Listed below are 6 films with (10-11) faces, each with its surface energy, mean nearest-neighbour distance and net spin moment per atom as calculated with r2SCAN in the unnamed code.

| crystal | crystal structure | film | surface energy (J/m²) | mean nearest-neighbour distance (Å) | net moment per atom (μB) |
|---|---|---|---|---|---|
| CoAs2O6(10-11) | P-31m | 9.1 Å | 1.0 | 1.817 | 0.333 |
| TiNiO3(10-11) | R-3 | 8.4 Å | 1.5 | 1.856 | 0.400 |
| Mn2ZnO6(10-11) | P-31m | 11.9 Å | 0.6 | 1.800 | 0.444 |
| Ni(10-11) | R-3m | 10.5 Å | 2.2 | 2.424 | 0.768 |
| TiFeO3(10-11) | R-3 | 8.3 Å | 1.3 | 1.866 | 0.800 |
| FeSn(10-11) | P6/mmm | 5.2 Å | 1.1 | 2.604 | 1.258 |

Of the crystals listed, FeSn(10-11) has the largest net spin moment per atom, 1.258 μB, and CoAs2O6(10-11) the smallest, 0.333 μB. In general, a larger net spin moment per atom goes together with a larger mean nearest-neighbour distance, though not in every case. An exception appears with Mn2ZnO6(10-11) and CoAs2O6(10-11). Although Mn2ZnO6(10-11) has the larger net spin moment per atom (0.444 μB against 0.333 μB), its mean nearest-neighbour distance of 1.800 Å is smaller than the 1.817 Å of CoAs2O6(10-11).